# Table: surface energy and mean nearest-neighbour distance for films that contain lanthanum

The table lists 7 films that contain lanthanum. For each, the surface energy and mean nearest-neighbour distance come from SevenNet-l3i5 calculations run in SevenNet 0.13.0.

```
crystal        crystal structure   film  surface energy (J/m²)  mean nearest-neighbour distance (Å)
LaCuTeO(100)              P4/nmm  8.3 Å                  0.539                                2.422
LaSn3(111)            Cu3Au type  8.2 Å                  0.349                                3.177
LaTiGe2(001)                Cmcm  4.1 Å                  1.067                                2.699
LaRu2Si2(101)             I4/mmm  7.8 Å                  1.903                                2.503
LaCuO2(11-20)               R-3m  5.7 Å                  0.771                                1.932
LaPtGe(110)               I4_1md  4.6 Å                  0.887                                2.609
LaO(110)               rock salt  9.0 Å                  0.819                                2.486
```

The surface energy does not follow the mean nearest-neighbour distance in any clear way in this set. LaRu2Si2(101) and LaO(110) show that a similar mean nearest-neighbour distance need not mean a similar surface energy: 2.503 Å and 2.486 Å, but 1.903 J/m² and 0.819 J/m².